I calculated the minimum direct gap, mean nearest-neighbour distance, effective hole mass and effective electron mass of 9 sheets that contain oxygen with rev-vdW-DF2, using VASP 6.6.1, and collected the results in the following table.

| crystal | form | minimum direct gap (eV) | mean nearest-neighbour distance (Å) | hole mass (mₑ) | electron mass (mₑ) |
|---|---|---|---|---|---|
| BiIO | 2 layers | 1.8 | 2.6987 | 0.51 | 0.2 |
| CdPb3O4 | 2 layers | 1.6 | 2.3047 | 0.66 | 0.5 |
| LiSbO2 | 3 layers | 1.8 | 1.9945 | 0.73 | 0.4 |
| NbSn2BiO6 | 2 layers | 2.4 | 2.0761 | 0.74 | 1.5 |
| Tl4O3 | 2 layers | 1.1 | 2.3792 | 0.74 | 0.3 |
| GeSiO3 | 2 layers | 3.8 | 1.8269 | 1.02 | 1.0 |
| WMo3O12 | single layer | 2.1 | 1.8040 | 1.19 | 0.3 |
| B2O3 | 3 layers | 5.3 | 1.3741 | 1.27 | 0.6 |
| Ge3Sb2O9 | 2 layers | 3.5 | 1.7931 | 1.82 | 1.8 |

When the crystals were compared, those with a larger mean nearest-neighbour distance mostly had a smaller minimum direct gap. This did not hold for BiIO and CdPb3O4. The mean nearest-neighbour distance of BiIO was larger, 2.6987 Å against 2.3047 Å, yet its minimum direct gap was larger, 1.8 eV against 1.6 eV. B2O3 came out with the largest minimum direct gap, 5.3 eV, and Tl4O3 with the smallest minimum direct gap, 1.1 eV.